### Crystals that contain tantalum: density, mean nearest-neighbour distance and formation energy

For 13 crystals that contain tantalum, the density, mean nearest-neighbour distance and formation energy were calculated with RPBE in SIESTA, and the results are collected in the table. The mean atomic mass in the table is not a result of the calculations but follows directly from the chemical formula.

```
crystal     structure  density (g/cm³)  mean nearest-neighbour distance (Å)  mean atomic mass (u)  formation energy (eV/atom)
TaWMo2           P2/m             13.9                                 2.77                 139.2                       −0.09
Ta2SiGe3         Amm2             10.2                                 2.77                 101.3                       −0.15
ZrTaSi2          Pmmm              7.9                                 2.68                  82.1                       −0.34
TaAl2          P6/mmm              7.9                                 2.67                  78.3                       −0.14
Ta3Si3C5           Cm              9.5                                 1.95                  62.5                        0.11
Ta3AlSi2C5         Cm              9.4                                 1.98                  62.4                        0.09
Ta3Al2SiC5         P1              9.1                                 2.07                  62.3                       −0.01
TaNbAg2O6          R3              7.5                                 2.06                  58.6                       −1.87
TiTaAl9W         Fmm2              5.8                                 2.71                  54.6                       −0.30
TaNbO5         Pmn2_1              5.8                                 1.88                  50.6                       −2.73
TiTaAl6          Cmmm              5.0                                 2.72                  48.8                       −0.36
LiTaO3            R3c              7.0                                 1.97                  47.2                       −2.64
Ti3TaSi8         Pmm2              5.1                                 2.53                  45.8                       −0.46
```

The highest density in the table belongs to TaWMo2 (13.9 g/cm³), the lowest to TiTaAl6 (5.0 g/cm³). Crystals with a higher density tend to have a higher mean atomic mass as well.

Ta3AlSi2C5 and ZrTaSi2 go against this tendency. The density of Ta3AlSi2C5 is higher (9.4 g/cm³ against 7.9 g/cm³), while its mean atomic mass is lower: 62.4 u against 82.1 u. Each atom of ZrTaSi2 occupies 17.24 Å³ on average, while in Ta3AlSi2C5 the figure is 11.01 Å³. Because density is the mean atomic mass divided by the volume per atom, this makes ZrTaSi2 the less dense of the two, even though its atoms are heavier. Grouping the table shows a mean density of 5.3 g/cm³ among the 3 crystals that contain titanium and of 8.8 g/cm³ among the remainder.